Table of Poisson's ratio, mean nearest-neighbour distance and longitudinal speed of sound for crystals of space group Cm

Below you will find 9 crystals of space group Cm, each with its Poisson's ratio, mean nearest-neighbour distance and longitudinal speed of sound as calculated in UPET with PET-OMat-S.

```
crystal     Poisson's ratio  mean nearest-neighbour distance (Å)  longitudinal speed of sound (km/s)
Pb4Se5S3              0.287                                 2.78                                 2.7
MgCd3HgSe5            0.345                                 2.65                                 3.5
Au4AsP5               0.339                                 2.30                                 3.7
ZnHgS2                0.329                                 2.42                                 3.9
Ta3SbN4O4             0.346                                 1.95                                 6.2
Si5Ge3SnC3            0.231                                 2.06                                 6.7
Si6GeSnC4             0.243                                 2.01                                 7.7
Si9C                  0.226                                 2.19                                 8.7
YSc4AlN6              0.227                                 2.21                                 8.8
```

As a rough guide, the crystals whose mean nearest-neighbour distance is larger are mostly the ones whose longitudinal speed of sound is lower. An example that does not fit is YSc4AlN6, whose mean nearest-neighbour distance of 2.21 Å is larger than the 1.95 Å of Ta3SbN4O4, while its longitudinal speed of sound, at 8.8 km/s, is higher than the 6.2 km/s of Ta3SbN4O4. The mean nearest-neighbour distance ranges from 1.95 Å for Ta3SbN4O4 up to 2.78 Å for Pb4Se5S3.